Crystals that contain platinum: band gap and effective hole mass

The band gap and effective hole mass of 10 crystals that contain platinum were computed with PBE in CP2K. The table collects the results. The crystal structures had been relaxed beforehand with PBEsol. Mean atomic masses are taken from the formulas, not from the calculations. Calculated with PBE, band gaps are usually smaller than in measurements.

```
crystal,mean atomic mass (u),band gap (eV),hole mass (mₑ)
Hf2NiPtSn2 (R3m),141.4,0.65,0.525
Hf2NiPtGe2 (R3m),126.0,0.82,0.552
Zr2NiPtSn2 (R3m),112.3,0.77,0.615
PtSnS4 (Imma),73.7,0.79,0.674
Ti4Pt4SnPb3 (P-43m),142.7,0.82,0.676
Ti4Pt4Sn3Pb (P-43m),127.9,0.83,0.723
HgPtO2 (P2_1/c),106.9,0.40,0.862
Cs2Pt3Se2S2 (Fmm2),119.2,1.40,1.094
Li2PtH4 (I4/mmm),30.4,1.74,1.167
Ca2TiPtO6 (C2/m),41.9,1.19,2.877
```

The effective hole mass is largest for Ca2TiPtO6 and smallest for Hf2NiPtSn2. Where the band gap is larger, the effective hole mass is usually larger too. For Hf2NiPtGe2 and HgPtO2 the order is not as expected. Hf2NiPtGe2 has a larger band gap (0.82 eV against 0.40 eV) and a smaller effective hole mass (0.552 mₑ against 0.862 mₑ). For the 5 crystals that contain tin, the mean effective hole mass is 0.643 mₑ, against 1.310 mₑ for the rest.